# Minimum direct gaps of crystals of space group Fm-3m

Below are minimum direct gaps of 13 crystals of space group Fm-3m. None of the values is measured. They were computed in GPAW with r2SCAN. All crystal structures come from an earlier relaxation with PBEsol. The formula determines the mean atomic mass. No calculation was involved.

<table>
<tr><th>crystal</th><th>mean atomic mass (u)</th><th>minimum direct gap (eV)</th></tr>
<tr><td>Ca6ZrO8</td><td>30.6</td><td>4.658</td></tr>
<tr><td>Cs2AlAgF6</td><td>51.5</td><td>4.131</td></tr>
<tr><td>Ca6SnO8</td><td>32.5</td><td>3.896</td></tr>
<tr><td>Na2LiAlH6</td><td>8.6</td><td>3.495</td></tr>
<tr><td>Cs2GaAgF6</td><td>55.7</td><td>3.245</td></tr>
<tr><td>Cs2PdF6</td><td>54.0</td><td>2.862</td></tr>
<tr><td>Ba2ZrTiO6</td><td>51.0</td><td>2.822</td></tr>
<tr><td>K2TiCl6</td><td>37.6</td><td>2.436</td></tr>
<tr><td>Cs2PtCl6</td><td>74.8</td><td>2.305</td></tr>
<tr><td>Rb2PtCl6</td><td>64.3</td><td>2.158</td></tr>
<tr><td>K2PtCl6</td><td>54.0</td><td>2.064</td></tr>
<tr><td>Ba2TiPbO6</td><td>62.6</td><td>2.039</td></tr>
<tr><td>Li3Bi</td><td>57.4</td><td>1.748</td></tr>
</table>

At the top of the minimum direct gap range is Ca6ZrO8, with 4.658 eV. At the bottom is Li3Bi, with 1.748 eV. The trend is negative. A higher mean atomic mass usually comes with a smaller minimum direct gap. The trend fails for Cs2GaAgF6 and K2TiCl6. By mean atomic mass, Cs2GaAgF6 is ahead: 55.7 u against 37.6 u. By minimum direct gap, the result is larger for Cs2GaAgF6: 3.245 eV against 2.436 eV. Mean minimum direct gap: 2.241 eV for the 4 crystals that contain chlorine, 3.211 eV for all others. Cs2AlAgF6 and Ba2ZrTiO6 match closely in mean atomic mass (51.5 u, 51.0 u). They part clearly in minimum direct gap (4.131 eV, 2.822 eV).

These calculations do not show whether all of these crystals can be made. Some exist only on paper.